# Calculated density of states near the Fermi level and work function for films that contain germanium

Below are the calculated density of states near the Fermi level and work function of 7 films that contain germanium. The calculations used LDA as implemented in SIESTA. All crystals were first relaxed with PBE, and the calculations were then performed on the relaxed structures.

```json
[
  {"crystal": "Si2GeC(11-20)", "crystal structure": "P3m1", "film": "3.5 Å", "DOS within 0.2 eV of the Fermi level (states/eV per atom)": 0.11, "work function (eV)": 4.6},
  {"crystal": "Zr2Si3Ge(001)", "crystal structure": "C2/m", "film": "22.3 Å", "DOS within 0.2 eV of the Fermi level (states/eV per atom)": 0.23, "work function (eV)": 4.2},
  {"crystal": "Si2Ge3Pb(100)", "crystal structure": "I-4m2", "film": "8.2 Å", "DOS within 0.2 eV of the Fermi level (states/eV per atom)": 0.37, "work function (eV)": 4.7},
  {"crystal": "CoNiGe2(010)", "crystal structure": "Pmc2_1", "film": "17.8 Å", "DOS within 0.2 eV of the Fermi level (states/eV per atom)": 0.41, "work function (eV)": 4.5},
  {"crystal": "SiGeC(010)", "crystal structure": "C2/m", "film": "5.1 Å", "DOS within 0.2 eV of the Fermi level (states/eV per atom)": 0.42, "work function (eV)": 4.7},
  {"crystal": "NiRuGe2(100)", "crystal structure": "P2_1", "film": "4.8 Å", "DOS within 0.2 eV of the Fermi level (states/eV per atom)": 0.45, "work function (eV)": 4.7},
  {"crystal": "Pd2Ir2SiGe(11-20)", "crystal structure": "P3m1", "film": "4.1 Å", "DOS within 0.2 eV of the Fermi level (states/eV per atom)": 0.79, "work function (eV)": 5.1}
]
```

There is a general tendency for a larger work function to go with a higher density of states near the Fermi level. The comparison of Si2GeC(11-20) with Zr2Si3Ge(001) runs against the tendency: the work function of Si2GeC(11-20) is larger (4.6 eV against 4.2 eV), whereas its density of states near the Fermi level is lower (0.11 states/eV per atom against 0.23 states/eV per atom). Among these crystals, Pd2Ir2SiGe(11-20) has the largest work function, 5.1 eV, and Zr2Si3Ge(001) has the smallest, 4.2 eV.